Using GPAW 26.7.0 with LDA, we obtained the effective electron mass and band gap of 9 crystals that contain gallium, listed in the table below. All crystals entered the calculations in structures previously relaxed with PBE+D3(BJ).

| crystal | electron mass (mₑ) | band gap (eV) |
|---|---|---|
| AlGaBN3 (P6_3mc) | 0.82 | 1.7 |
| GaAuBr4 (C2/m) | 0.47 | 1.4 |
| GaS (P6_3/mmc) | 0.59 | 1.4 |
| AlGa2B3N6 (Amm2) | 0.71 | 2.5 |
| AlGa2In3Se6 (Cm) | 0.19 | 0.8 |
| AlGa2InSe4 (P3m1) | 0.10 | 0.7 |
| Li3Al2GaS6 (C2) | 0.24 | 1.8 |
| Ga3InSe4 (Cm) | 0.07 | 0.4 |
| LiGaNCl (R3m) | 0.24 | 2.3 |

In most pairs of crystals, the one with the larger band gap also has the larger effective electron mass. Li3Al2GaS6 and GaS go against this tendency. Li3Al2GaS6 has the larger band gap (1.8 eV against 1.4 eV), yet its effective electron mass, 0.24 mₑ, is smaller than that of GaS, 0.59 mₑ. Crystals that contain indium (3 in the table) reach a mean band gap of 0.6 eV, compared with 1.8 eV for the rest.

Calculations of this kind do not show whether all of these crystals can be made. Some exist only on paper.